Each row is one of 7 films with (100) faces that contain oxygen. The columns give minimum direct gap and electron affinity. Every value was calculated with PBE, using CP2K.

```
crystal              crystal structure                    film  minimum direct gap (eV)  electron affinity (eV)
TaInS2O2(100)                     Cmmm                   6.8 Å                      0.8                   6.653
HfSnO4(100)                       Cmmm                  13.7 Å                      1.3                   6.375
Sr3Ca3Ti6S4O14(100)                  –   8 Å, S at the surface                      1.4                   5.823
NbNO(100)                       I4_1md                   7.8 Å                      1.5                   5.010
TaSi2BiO8(100)                   I-4m2                   6.9 Å                      2.9                   3.898
Mg3Zn2Sn3O8(100)                     –  8 Å, Sn at the surface                      1.9                   2.979
LaZnSbO(100)                    P4/nmm                   6.4 Å                      0.3                   2.592
```

The electron affinity and the minimum direct gap show no clear relation in this table. No crystal here exceeds TaInS2O2(100) in electron affinity, at 6.653 eV. None falls below LaZnSbO(100), at 2.592 eV.